This table brings together the formation energy, density and volume per atom of 10 crystals that contain arsenic. The numbers come from calculations with LDA in CP2K 2026.2. Unlike the other columns, the mean atomic mass is taken straight from the formula.

| crystal | structure | formation energy (eV/atom) | mean atomic mass (u) | density (g/cm³) | volume per atom (Å³) |
|---|---|---|---|---|---|
| In4B2As3P3 | Cm | −0.0250 | 66.55 | 5.33 | 20.717 |
| In5As3N2 | C2 | −0.1137 | 82.69 | 6.31 | 21.750 |
| AlIn3Sb3As | R3m | −0.1463 | 101.46 | 5.49 | 30.692 |
| BAsN2 | R3m | −0.2723 | 28.44 | 3.99 | 11.848 |
| AlIn2AsP2 | P3m1 | −0.3022 | 65.58 | 4.53 | 24.029 |
| Ga5AsP4 | Imm2 | −0.4043 | 54.74 | 4.50 | 20.183 |
| Al2AsP | Pmn2_1 | −0.5645 | 39.96 | 3.14 | 21.124 |
| Al6AsP5 | Pmm2 | −0.6111 | 32.64 | 2.66 | 20.371 |
| Al3B3AsN5 | Cm | −0.7680 | 21.53 | 2.98 | 12.005 |
| B8AsN7 | Fmm2 | −0.9703 | 16.22 | 2.76 | 9.741 |

Crystals with a higher mean atomic mass mostly have a higher density as well, though the trend is not strict. An exception to this trend shows up with Al6AsP5 and Al3B3AsN5. Although Al6AsP5 has the higher mean atomic mass of the two (32.64 u against 21.53 u), its density is lower, at 2.66 g/cm³ against 2.98 g/cm³. Al6AsP5 falls behind Al3B3AsN5 in density because its atoms take up more space, 20.371 Å³ per atom compared with 12.005 Å³. That more than makes up for their greater mass. The mean density is 5.42 g/cm³ among the 4 crystals that contain indium and 3.34 g/cm³ among the rest. Not every crystal here is known to be makeable. Calculations of this kind can't settle that, and some exist only on paper.